### Table of maximum shift of a host atom and gap between filled and empty levels for point defects in crystals that contain lithium

This table lists the maximum shift of a host atom and gap between filled and empty levels of 12 point defects in crystals that contain lithium. All values were calculated with PBE in VASP 6.6.1.

| crystal | crystal structure | defect | max. shift of a host atom (Å) | gap between filled and empty levels (eV) |
|---|---|---|---|---|
| NaLiTa2O6 | R3 | Li-on-Na antisite, cell of 40 atoms | 0.126 | 3.38 |
| NaLiO | P6_3/mmc | O interstitial, cell of 25 atoms | 0.728 | 3.34 |
| LiAlO2 | R-3m | Al-on-Li antisite, cell of 64 atoms | 0.134 | 1.86 |
| NaLiSiH6 | F-43m | O interstitial, cell of 37 atoms | 1.419 | 1.82 |
| Li6BrClO2 | P4/mmm | O vacancy, cell of 29 atoms | 0.115 | 1.57 |
| LiSbTe2 | R-3m | Sb-on-Te antisite, −1% biaxial strain in the (0001) plane, cell of 28 atoms | 0.147 | 0.00 |
| RbLiCu2Te2 | P-3m1 | Cu vacancy, cell of 23 atoms | 0.315 | 0.00 |
| Na5LiF6 | P-3m1 | Li interstitial, cell of 37 atoms | 1.255 | 0.00 |
| Ba3Na2SrLi2H12 | P-4m2 | Li vacancy, cell of 39 atoms | 0.388 | 0.00 |
| Li2MnCl4 | I4/mmm | Li-on-Mn antisite, cell of 28 atoms | 0.127 | 0.00 |
| Li3PO4 | Pmn2_1 | Li interstitial, cell of 33 atoms | 1.540 | 0.00 |
| LiBiF6 | R-3 | Li vacancy, cell of 31 atoms | 0.087 | 0.00 |

Sort the crystals by the gap between filled and empty levels, and the maximum shift of a host atom shows no clear pattern. A similar gap between filled and empty levels does not mean a similar maximum shift of a host atom. The Li-on-Na antisite in NaLiTa2O6 and the O interstitial in NaLiO show this: 3.38 eV and 3.34 eV for the gap between filled and empty levels, but 0.126 Å and 0.728 Å for the maximum shift of a host atom.